**Results for crystals of space group Cmmm that contain oxygen: electronic permittivity and band gap**

We computed electronic permittivity and band gap with PBEsol in Quantum ESPRESSO for 6 crystals of space group Cmmm that contain oxygen, and the table gives the results.

<table>
<tr><th>crystal</th><th>electronic relative permittivity</th><th>band gap (eV)</th></tr>
<tr><td>Mg5ZnO6</td><td>3.6</td><td>2.8</td></tr>
<tr><td>HfSnO4</td><td>4.5</td><td>2.3</td></tr>
<tr><td>ZrSiGe2O8</td><td>4.5</td><td>2.2</td></tr>
<tr><td>HfTiO4</td><td>6.1</td><td>2.2</td></tr>
<tr><td>HfTi3O8</td><td>6.9</td><td>2.0</td></tr>
<tr><td>BiSbO4</td><td>6.5</td><td>0.8</td></tr>
</table>

For the band gap, the extremes are Mg5ZnO6 (2.8 eV) and BiSbO4 (0.8 eV). If you compare crystals two at a time, the one with the higher electronic permittivity mostly has the smaller band gap. Look at HfTi3O8 and BiSbO4 to see that the rule is not strict: HfTi3O8 has a higher electronic permittivity (6.9 against 6.5), but a larger band gap (2.0 eV against 0.8 eV).